For 13 crystals of space group Cm, the longitudinal speed of sound, mean nearest-neighbour distance and bulk modulus were calculated with SevenNet-0 in SevenNet 0.13.0, and the results are collected in the following table. Unlike the other quantities, the mean atomic mass follows from the formula and is not a calculated result.

```
crystal         longitudinal speed of sound (km/s)  mean atomic mass (u)  mean nearest-neighbour distance (Å)  bulk modulus (GPa)
Si5Sn7                                         3.8                 80.95                                 2.55                  49
NiCu2Ag                                        4.3                 73.41                                 2.53                 134
CoNiRu                                         5.5                 72.90                                 2.49                 227
AlB5Sb6                                        5.0                 67.63                                 2.31                  98
Zr4Se3S5                                       3.5                 63.51                                 2.61                  30
Ag4GeCS6                                       2.0                 59.04                                 2.13                  11
HfSiC2                                         5.9                 57.65                                 1.95                 182
Al4GaB3As8                                     5.3                 50.59                                 2.25                  76
TaVCdO6                                        4.9                 48.92                                 1.87                  99
La2SiGeO7                                      5.7                 44.59                                 1.82                 106
Sc2Al3InCd3O12                                 6.2                 38.80                                 2.00                 151
NaSn2HO5                                       4.3                 37.93                                 1.84                  53
FeNi3B4                                        7.0                 34.40                                 1.94                 257
```

The largest mean nearest-neighbour distance in the table is found for Zr4Se3S5 (2.61 Å), and the smallest mean nearest-neighbour distance for La2SiGeO7 (1.82 Å). The mean atomic mass tends to be higher where the mean nearest-neighbour distance is larger. Comparison of FeNi3B4 with La2SiGeO7 shows a departure from this pattern. The mean nearest-neighbour distance of FeNi3B4 is larger (1.94 Å compared with 1.82 Å), whereas its mean atomic mass is lower (34.40 u compared with 44.59 u). A nearly equal mean nearest-neighbour distance is found for HfSiC2 (1.95 Å) and FeNi3B4 (1.94 Å), whereas the mean atomic mass is 57.65 u for the former and 34.40 u for the latter. Some of these crystals exist only on paper, and calculations of this kind do not show which of them can be made.